**Computed maximum shift of a host atom and defect formation energy for arsenic interstitials**

Listed below are 12 arsenic interstitials together with their maximum shift of a host atom and defect formation energy. These values were obtained from PBEsol calculations in VASP.

| crystal | crystal structure | defect | max. shift of a host atom (Å) | defect formation energy (eV) |
|---|---|---|---|---|
| TaSiAs | P4/nmm | As interstitial, cell of 25 atoms | 2.1 | 6.6 |
| AlB2Sb2As | P3m1 | As interstitial, cell of 25 atoms | 1.6 | 3.2 |
| Al3Ga2Sb2As3 | R3m | As interstitial, cell of 31 atoms | 1.4 | 2.2 |
| RuAs2 | Pnnm | As interstitial, cell of 25 atoms | 1.4 | 5.4 |
| Al2Ga5As7 | R3m | As interstitial, cell of 43 atoms | 1.3 | 3.0 |
| AlAs | zinc blende | As interstitial, cell of 33 atoms | 1.3 | 4.1 |
| AlInAsP | R3m | As interstitial, −1.5% biaxial strain in the (0001) plane, cell of 29 atoms | 1.2 | 2.6 |
| In4As3P | P-43m | As interstitial, cell of 33 atoms | 1.1 | 2.6 |
| AlGa2As3 | P3m1 | As interstitial, cell of 25 atoms | 1.0 | 3.3 |
| GaIn2As3 | I-4m2 | As interstitial, cell of 31 atoms | 1.0 | 2.5 |
| Ca2AsH | P4/mmm | As interstitial, cell of 33 atoms | 0.8 | 1.4 |
| ScAlInAs3 | P3m1 | As interstitial, cell of 25 atoms | 0.7 | 1.4 |

At 2.1 Å, the maximum shift of a host atom of the As interstitial in TaSiAs is the largest in this set. That of the As interstitial in ScAlInAs3, at 0.7 Å, is the smallest. A tendency is apparent: where the maximum shift of a host atom is larger, the defect formation energy is usually higher as well. The tendency is not followed by the As interstitial in Al3Ga2Sb2As3 and the As interstitial in AlGa2As3. Here the As interstitial in Al3Ga2Sb2As3 has the larger maximum shift of a host atom, 1.4 Å compared with 1.0 Å, while its defect formation energy of 2.2 eV is lower than the value of 3.3 eV for the As interstitial in AlGa2As3. For the 4 crystals in the table that contain indium, the mean maximum shift of a host atom amounts to 1.0 Å. The remaining crystals average 1.4 Å.

All defects considered are neutral. Their energies are given for atoms exchanged with the pure elements.